**Crystals of space group Imma that contain nickel: maximum atomic spin moment, formation energy and density**

This table holds calculated maximum atomic spin moment, formation energy and density for 13 crystals of space group Imma that contain nickel. The method was PBEsol, and the program VASP 6.6.1.

| crystal | max. spin moment of an atom (μB) | formation energy (eV/atom) | density (g/cm³) |
|---|---|---|---|
| Na2CrNiF7 | 2.8 | -2.45 | 3.58 |
| Li2NiCuO4 | 0.4 | -1.26 | 4.81 |
| Li2CoNiO4 | 0.8 | -1.48 | 5.02 |
| TiMnNiO4 | 4.2 | -1.91 | 5.05 |
| ZnNi2O4 | 1.0 | -1.05 | 6.02 |
| Al4CoNi2Rh | 0.4 | -0.74 | 6.66 |
| FeNiB2 | 0.8 | -0.39 | 7.29 |
| FeNi | 2.6 | -0.01 | 8.81 |
| CoNi | 1.6 | 0.01 | 9.43 |
| NiPd | 0.8 | 0.06 | 10.82 |
| MnFeNi5Pt | 3.3 | -0.13 | 10.90 |
| MnCoNiPt | 2.9 | -0.09 | 12.69 |
| FeNi2Pt | 2.9 | -0.12 | 12.71 |

The highest density in the table is that of FeNi2Pt, at 12.71 g/cm³, and the lowest is that of Na2CrNiF7, at 3.58 g/cm³. As a tendency, the crystals whose density is higher also show a higher formation energy.

One departure from this concerns MnFeNi5Pt and FeNi. Although the density of MnFeNi5Pt is higher, at 10.90 g/cm³ against 8.81 g/cm³, its formation energy is lower, at -0.13 eV/atom against -0.01 eV/atom. For the 3 entries that contain platinum, the mean density comes to 12.10 g/cm³. The rest of the table averages 6.75 g/cm³.